## Films with (11-20) faces compared by ionisation energy and band gap

Collected here are 7 films with (11-20) faces together with their ionisation energy and band gap, as calculated in the unnamed plane-wave code with r2SCAN.

```
crystal,crystal structure,film,ionisation energy (eV),band gap (eV)
CdHClO(11-20),P6_3mc,5.5 Å,7.62,3.49
LiNbO3(11-20),R3c,7.8 Å,7.50,3.37
NaTaO3(11-20),R3c,11.0 Å,6.87,3.57
Zn3Hg2SeS4(11-20),R3m,7.9 Å,6.06,1.74
Zn4CdTeSe4(11-20),R3m,8.2 Å,5.74,2.06
ZnCdTe2(11-20),P3m1,13.3 Å,5.50,1.94
GaAs(11-20),wurtzite,12.0 Å,5.26,1.46
```

At 7.62 eV, the ionisation energy of CdHClO(11-20) is the highest in the table. At the other end stands GaAs(11-20), whose ionisation energy of 5.26 eV is the lowest. On the whole, the ionisation energy is higher where the band gap is larger, although the rule is not strict. NaTaO3(11-20) and CdHClO(11-20) provide a counterexample. The band gap of NaTaO3(11-20) is larger (3.57 eV against 3.49 eV), but the ionisation energy of NaTaO3(11-20) is lower (6.87 eV against 7.62 eV). Among the crystals, 3 contain oxygen. Their ionisation energy averages 7.33 eV, while that of the others averages 5.64 eV.